### Results for films that contain germanium: ionisation energy, minimum direct gap and electron affinity

For 11 films that contain germanium, the table gives the ionisation energy, minimum direct gap and electron affinity. These are calculated values, obtained with PBE in SIESTA.

```
crystal          crystal structure                     film  ionisation energy (eV)  minimum direct gap (eV)  electron affinity (eV)
GeSnO4(010)                   Cmmm                   13.3 Å                    7.37                     0.75                     6.6
ZrGeO4(100)                   Cmmm                    6.6 Å                    7.75                     1.52                     6.2
Ge2N2O(110)                   Imm2                   11.8 Å                    6.70                     1.88                     5.0
SnGeSiC(11-20)                P3m1                    3.7 Å                    4.69                     0.79                     3.9
SiGe(100)                     Pnma         16.3 Å, H-capped                    4.26                     0.48                     3.8
SiGe5(010)                    Imm2         18.1 Å, H-capped                    4.28                     0.84                     3.7
HfGeTe4(110)                Cmc2_1                    3.8 Å                    4.90                     1.27                     3.7
Si3GeSn2(100)                 Imm2          8.3 Å, H-capped                    4.44                     0.82                     3.6
Ge3Sn(11-20)                   R3m          6.4 Å, H-capped                    4.59                     1.24                     3.5
Ge2PbTe3(11-20)                  –  13 Å, Pb at the surface                    3.95                     0.58                     3.4
NaAlGe(100)                 P4/nmm                    4.2 Å                    2.87                     0.21                     2.7
```

On the whole, a higher ionisation energy goes with a larger minimum direct gap, but not in every case. The trend does not hold for GeSnO4(010) and Ge3Sn(11-20). With 7.37 eV against 4.59 eV, GeSnO4(010) has the higher ionisation energy, and still its minimum direct gap, at 0.75 eV, is smaller than that of Ge3Sn(11-20), at 1.24 eV.